Calculations with r2SCAN in VASP 6.6.1 supplied the mean nearest-neighbour distance and density of the 11 crystals of four elements shown in the table.

<table>
<tr><th>crystal</th><th>structure</th><th>mean nearest-neighbour distance (Å)</th><th>density (g/cm³)</th></tr>
<tr><td>ZrHf2MoN4</td><td>P4mm</td><td>2.17</td><td>10.930</td></tr>
<tr><td>TaMoSi2Ge2</td><td>Amm2</td><td>2.68</td><td>8.963</td></tr>
<tr><td>Cd4TeSe2S</td><td>Pmmm</td><td>2.80</td><td>6.735</td></tr>
<tr><td>Ti2Nb2C3N</td><td>I4/mmm</td><td>2.17</td><td>6.476</td></tr>
<tr><td>ZnCdSn6Te8</td><td>I4/mmm</td><td>3.05</td><td>6.466</td></tr>
<tr><td>AlIn3AsN3</td><td>Pm</td><td>2.10</td><td>5.995</td></tr>
<tr><td>CdCu2SnSe4</td><td>Ama2</td><td>2.45</td><td>5.665</td></tr>
<tr><td>Cd2CuAg3I8</td><td>C2</td><td>2.75</td><td>5.204</td></tr>
<tr><td>In5AsP3N</td><td>R3m</td><td>2.45</td><td>5.202</td></tr>
<tr><td>TaNb2VO10</td><td>Cm</td><td>1.86</td><td>5.167</td></tr>
<tr><td>Zr2TiNbSi8</td><td>Pmm2</td><td>2.54</td><td>4.854</td></tr>
</table>

The table shows no clear relation between the mean nearest-neighbour distance and the density. ZnCdSn6Te8 shows the largest mean nearest-neighbour distance in the table (3.05 Å), while TaNb2VO10 shows the smallest mean nearest-neighbour distance (1.86 Å).